In this round I calculated mean nearest-neighbour distance and minimum direct gap for 16 films with (001) faces using VASP with r2SCAN, and I list the values here.

| crystal | crystal structure | film | mean nearest-neighbour distance (Å) | minimum direct gap (eV) |
|---|---|---|---|---|
| NaBF4(001) | Cmcm | 3.5 Å | 1.5624 | 8.853 |
| MgC2(001) | I4/mmm | 8.4 Å | 1.5678 | 3.103 |
| SiGeO4(001) | P2_1 | 7.0 Å | 1.6215 | 3.520 |
| Al2O3(001) | C2/m | 10.9 Å | 1.7598 | 3.580 |
| TiO2(001) | Pnma | 13.5 Å | 1.8398 | 3.113 |
| NbAlO4(001) | C2/m | 18.5 Å | 1.8585 | 3.740 |
| NaIO4(001) | I4_1/a | 5.9 Å | 1.8793 | 3.132 |
| BaCuO2(001) | Cmcm | 4.0 Å | 2.0165 | 0.710 |
| SrZrO3(001) | Pnma | 5.8 Å | 2.0888 | 3.897 |
| MgO(001) | rock salt | 8.3 Å | 2.0896 | 4.249 |
| NaF(001) | rock salt | 11.4 Å | 2.2828 | 6.663 |
| BaMoS4(001) | I4_1/a | 16.2 Å | 2.3550 | 1.414 |
| RuSe2(001) | Pa-3 | 6.0 Å | 2.3998 | 0.773 |
| Na4ZnCdS4(001) | I222 | 16.3 Å | 2.5492 | 2.745 |
| KSbS2(001) | C2/c | 14.6 Å | 2.6141 | 1.586 |
| NaCl(001) | rock salt | 14.0 Å | 2.7721 | 5.975 |

As far as these results go, there is no clear link between minimum direct gap and mean nearest-neighbour distance. Among these results, NaBF4(001) has the smallest mean nearest-neighbour distance (1.5624 Å) and NaCl(001) the largest mean nearest-neighbour distance (2.7721 Å).